The data cover 10 crystals that contain oxygen. Their minimum direct gaps were computed in GPAW at the PBE0@PBE level. The structures used here come from an earlier relaxation with PBEsol. The mean atomic mass was taken from the formula, not from the calculations.

| crystal | minimum direct gap (eV) | mean atomic mass (u) |
|---|---|---|
| AlHO2 (Pnma) | 8.63 | 15.00 |
| CsClO4 (P4_2/nmc) | 8.47 | 38.73 |
| LaLuO3 (Pnma) | 8.28 | 72.38 |
| HfSi2O6 (C222) | 7.70 | 36.74 |
| Ba2CdWO6 (Fm-3m) | 5.80 | 66.69 |
| LaAs3O9 (C222_1) | 5.72 | 39.05 |
| SnSiO4 (F-43m) | 5.67 | 35.13 |
| Nb2O5 (P2/m) | 4.93 | 37.97 |
| MgZn2CdO4 (Pm) | 3.13 | 41.43 |
| Si2As2O (Cmc2_1) | 2.52 | 44.40 |

The minimum direct gap and the mean atomic mass show no clear relation in this table. The minimum direct gap is almost equal for Ba2CdWO6 (5.80 eV) and LaAs3O9 (5.72 eV). The mean atomic mass is 66.69 u for Ba2CdWO6 and 39.05 u for LaAs3O9.